Values of maximum gap near the Fermi level, substitution energy and maximum atomic spin moment for lithium-doped crystals

Listed below are 8 lithium-doped crystals with their maximum gap near the Fermi level, substitution energy and maximum atomic spin moment. All values were computed with r2SCAN using the unnamed code.

```
crystal   crystal structure                             defect  max. gap near the Fermi level (eV)  substitution energy (eV)  max. spin moment of an atom (μB)
SiC                    P3m1         Li-doped, cell of 70 atoms                                1.17                       5.5                              0.38
InGaZnO4                R3m         Li-doped, cell of 49 atoms                                1.91                       3.7                              0.24
ZnMoO4                    –  Li-doped, sheet, cell of 36 atoms                                3.26                       0.9                              0.09
MgSnO3                  R-3         Li-doped, cell of 40 atoms                                3.51                       4.4                              0.14
Mg2ZnO3                P2/m         Li-doped, cell of 48 atoms                                3.75                       0.3                              0.09
Si3N4                P6_3/m         Li-doped, cell of 42 atoms                                4.10                       7.5                              0.57
ZnAlGaO4               Imma         Li-doped, cell of 28 atoms                                4.21                       1.5                              0.12
MgO2                   Pa-3         Li-doped, cell of 48 atoms                                4.47                       3.6                              0.07
```

The table shows a broad positive relation between maximum atomic spin moment and substitution energy: a larger maximum atomic spin moment usually accompanies a higher substitution energy. Counter to this, Li-doped ZnMoO4 combines a larger maximum atomic spin moment than Li-doped MgO2 (0.09 μB against 0.07 μB) with a lower substitution energy (0.9 eV against 3.6 eV). Extremes of substitution energy: maximum 7.5 eV (Li-doped Si3N4), minimum 0.3 eV (Li-doped Mg2ZnO3).